Carbon vacancies compared by maximum shift of a host atom, outward shift of the neighbours, defect formation energy and density of states near the Fermi level

The table lists maximum shift of a host atom, outward shift of the neighbours, defect formation energy and density of states near the Fermi level for 9 carbon vacancies. All values were calculated with PBEsol in Quantum ESPRESSO 7.5.

| crystal | crystal structure | defect | max. shift of a host atom (Å) | mean outward shift of neighbours (Å) | defect formation energy (eV) | DOS within 0.4 eV of the Fermi level (states/eV per atom) |
|---|---|---|---|---|---|---|
| VC | rock salt | C vacancy, cell of 31 atoms | 0.135 | 0.14 | -0.5 | 0.52 |
| TiTaNbC3 | Imm2 | C vacancy (site 2 of 3), cell of 29 atoms | 0.100 | 0.09 | 0.5 | 0.31 |
| Zr2CN | R-3m | C vacancy, cell of 27 atoms | 0.095 | 0.09 | 1.5 | 0.27 |
| Ti2CO | R-3m | C vacancy, cell of 27 atoms | 0.089 | 0.08 | 2.4 | 0.49 |
| Hf2TaC3 | P-3m1 | C vacancy (next to 6 Hf), cell of 23 atoms | 0.072 | 0.07 | 1.4 | 0.24 |
| Zr2AlC | P6_3/mmc | C vacancy, cell of 31 atoms | 0.063 | 0.06 | 3.0 | 0.48 |
| Hf4CN3 | Cmmm | C vacancy, cell of 31 atoms | 0.057 | 0.05 | 2.1 | 0.29 |
| Zr3CN | R32 | C vacancy, cell of 29 atoms | 0.094 | 0.05 | 1.6 | 0.61 |
| Si3Ge3C2 | P3m1 | C vacancy (next to 1 Ge and 3 Si), cell of 31 atoms | 1.464 | -0.27 | -2.3 | 0.19 |

Sorting by defect formation energy roughly reverses the order by maximum shift of a host atom. The crystals with a higher defect formation energy mostly show a smaller maximum shift of a host atom. Not every pair fits. For the C vacancy in Zr3CN, the defect formation energy is 1.6 eV, higher than the 1.4 eV of the C vacancy in Hf2TaC3. Its maximum shift of a host atom of 0.094 Å is larger than the 0.072 Å of the C vacancy in Hf2TaC3. For maximum shift of a host atom, the C vacancy in Si3Ge3C2 leads with 1.464 Å. The C vacancy in Hf4CN3 comes last with 0.057 Å.